Values of transverse speed of sound, elastic constant C44, Poisson's ratio and longitudinal speed of sound across crystals that contain gallium

Using the unnamed code at the r2SCAN+SOC level, we calculated the transverse speed of sound, elastic constant C44, Poisson's ratio and longitudinal speed of sound of 6 crystals that contain gallium. The table summarizes the results.

```
crystal          transverse speed of sound (km/s)  C44 (GPa)  Poisson's ratio  longitudinal speed of sound (km/s)
GaInBiAs (R3m)                               1.93         21            0.282                                3.50
GaInSbAs (R3m)                               2.38         27            0.260                                4.18
Ga7Sb3As4 (R3)                               2.75         37            0.232                                4.66
Ga4SbAsP2 (R3m)                              3.06         41            0.237                                5.21
Ga7Sb3P4 (R3)                                3.06         41            0.230                                5.17
Ga4PN3 (P-43m)                               4.04        119            0.256                                7.05
```

At the extremes of elastic constant C44 lie Ga4PN3, with 119 GPa, and GaInBiAs, with 21 GPa. Averaged over the 3 crystals that contain phosphorus, the elastic constant C44 is 67 GPa. The remaining crystals average 28 GPa.